# Mean nearest-neighbour distance, work function and density of states near the Fermi level in a set of films with (100) faces that contain palladium

Below are mean nearest-neighbour distance, work function and density of states near the Fermi level for 15 films with (100) faces that contain palladium. They come from calculations with PBEsol, carried out in the unnamed code.

| crystal | crystal structure | film | mean nearest-neighbour distance (Å) | work function (eV) | DOS within 0.2 eV of the Fermi level (states/eV per atom) |
|---|---|---|---|---|---|
| Ni3Pd5Ir2Ge10(100) | – | 9 Å, Ir at the surface | 2.416 | 4.82 | 0.491 |
| Co4Pd2Pt(100) | – | 10 Å, Pt at the surface | 2.463 | 5.28 | 1.092 |
| Hf2Pd(100) | – | 8 Å, Pd at the surface | 2.777 | 3.76 | 0.792 |
| Co3PdRu3Si3Ge2(100) | – | 14 Å, Pd at the surface | 2.338 | 4.50 | 0.778 |
| Ta5V3Pd(100) | – | 10 Å, V at the surface | 2.701 | 3.69 | 1.295 |
| Co4Pd3(100) | C2/m | 15.6 Å | 2.462 | 4.77 | 1.022 |
| Co4Pd2Ir(100) | – | 10 Å, Ir at the surface | 2.443 | 5.26 | 1.104 |
| TaPd8(100) | I4/mmm | 12.4 Å | 2.688 | 4.83 | 0.937 |
| ZrPd7As2(100) | I4/mmm | 6.1 Å | 2.530 | 4.55 | 0.592 |
| GaNiPdAs(100) | Pmn2_1 | 3.5 Å | 2.291 | 4.52 | 0.449 |
| Ni4PdSi2Ge(100) | – | 9 Å, Pd at the surface | 2.300 | 4.88 | 0.497 |
| MgPd2Pt5(100) | I4/mmm | 9.7 Å | 2.703 | 5.24 | 1.182 |
| InNi2AuPd2Sb2(100) | – | 7 Å, Au at the surface | 2.501 | 4.61 | 0.643 |
| NiPdGe2(100) | – | 9 Å, Ni at the surface | 2.375 | 4.69 | 0.490 |
| NiPdSiGe(100) | Pmn2_1 | 6.9 Å | 2.319 | 4.63 | 0.430 |

The work function is largest for Co4Pd2Pt(100), with 5.28 eV, and smallest for Ta5V3Pd(100), with 3.69 eV. There is no clear link between density of states near the Fermi level and work function in this set.